The table lists surface energy and mean nearest-neighbour distance for 18 films with (010) faces that contain silicon, all calculated at the PET-OMat-S level with UPET 0.3.1.

\begin{tabular}{lrrrr}
\hline
crystal & crystal structure & film & surface energy (J/m²) & mean nearest-neighbour distance (Å) \\
\hline
Si2GeC(010) & Cm & 6.9 Å & 0.76 & 2.004 \\
Si3Ge3SnC(010) & Cm & 5.7 Å & 0.79 & 2.204 \\
TiPdSi2(010) & P2\_1/m & 7.1 Å & 1.27 & 2.438 \\
GdScSi2(010) & Amm2 & 8.3 Å & 1.35 & 2.638 \\
ScVSi2(010) & Pmc2\_1 & 5.0 Å & 1.59 & 2.490 \\
HfVSi4(010) & Amm2 & 8.9 Å & 1.68 & 2.491 \\
PdPtSi2(010) & Pmc2\_1 & 6.1 Å & 1.72 & 2.379 \\
Ni4SiGe(010) & Pmn2\_1 & 5.0 Å & 1.79 & 2.312 \\
ZrHfSi2(010) & P2\_1/m & 3.8 Å & 1.87 & 2.565 \\
ScCoSi(010) & Pnma & 7.9 Å & 1.91 & 2.384 \\
TiNbSi4(010) & Amm2 & 3.5 Å & 1.96 & 2.476 \\
HfPtSi(010) & Pnma & 3.9 Å & 2.00 & 2.570 \\
Ge2SiN4(010) & P2\_1/m & 6.0 Å & 2.08 & 1.733 \\
WMoSi4(010) & Cmmm & 7.8 Å & 2.19 & 2.546 \\
ZrTiSi2(010) & Pmn2\_1 & 6.8 Å & 2.21 & 2.522 \\
HfTiSi2(010) & Pmc2\_1 & 5.1 Å & 2.22 & 2.512 \\
ZrHfCo4Si4(010) & C2/m & 5.5 Å & 2.43 & 2.337 \\
HfCo2WSi2(010) & Pmc2\_1 & 14.1 Å & 2.50 & 2.391 \\
\hline
\end{tabular}

The surface energy and the mean nearest-neighbour distance do not follow each other in any clear way here. Mean surface energy: 2.28 J/m² for the 3 crystals that contain cobalt, 1.70 J/m² for all others.